I calculated the minimum direct gap and lattice parameter a of 6 crystals of space group P-6m2 that contain selenium with r2SCAN+rVV10, running the unnamed code, and set out the values in the table below. Note that only the mean atomic mass is not calculated here: it is determined by the formula.

```
crystal  mean atomic mass (u)  minimum direct gap (eV)   a (Å)
GaTlSeS                  96.3                    0.701  3.8239
ZnSnSe2                  85.5                    0.772  3.9690
GaInSeS                  73.9                    1.155  3.7913
WMoSe4                   99.3                    1.358  3.3024
WMo3Se8                  92.0                    1.374  3.3038
GaSe                     74.3                    1.424  3.7558
```

Looking down the table, I see that the crystals with a larger lattice parameter a mostly show a smaller minimum direct gap. Consider GaSe and WMoSe4. The lattice parameter a is 3.7558 Å for GaSe and 3.3024 Å for WMoSe4, so GaSe has the larger lattice parameter a. Its minimum direct gap, however, is larger: 1.424 eV, as against 1.358 eV. The largest lattice parameter a in the table belongs to ZnSnSe2 and the smallest to WMoSe4. Averaged over the 3 crystals that contain gallium, the lattice parameter a is 3.7903 Å. For the remaining crystals the mean is 3.5251 Å.